Crystals of space group P-62m: calculated band gap, mean nearest-neighbour distance and density

Listed below are the band gap, mean nearest-neighbour distance and density of 7 crystals of space group P-62m. All values were calculated at the LDA level, with Quantum ESPRESSO 7.5 used throughout.

```
crystal,band gap (eV),mean nearest-neighbour distance (Å),density (g/cm³)
Hf3TiMo2N6,0.000,2.1521,11.7
Zr6MnTe2,0.000,2.7667,7.9
Zr3Al3Cu2Pt,0.000,2.5761,7.7
SrP,0.388,2.6459,3.7
Rb5SeCl3,0.579,3.1165,2.4
Mg4AsBr5,1.744,2.5776,3.5
Mg4AsBr3Cl2,2.019,2.5341,3.2
```

Crystals with a higher density tend to have a smaller band gap. Not every pair fits. For Mg4AsBr5 the density is 3.5 g/cm³ and the band gap is 1.744 eV. For Rb5SeCl3 they are 2.4 g/cm³ and 0.579 eV. The band gap of Mg4AsBr5 is larger, although its density is higher.